**Calculated lattice parameter b and lattice parameter a for crystals of space group Imma**

I ran PBE+rVV10L calculations in VASP for 6 crystals of space group Imma and collected their lattice parameter b and lattice parameter a in the table below.

```
crystal   b (Å)  a (Å)
ZrTiSe4  7.5540   7.27
HfTiSe4  7.5037   7.27
TiSnSe4  7.7713   7.10
TiSnS4   7.3573   6.93
TiMoSe4  7.2849   6.88
BaSnO3   8.3107   5.88
```

The lattice parameter a and the lattice parameter b do not appear to be related in any clear way here.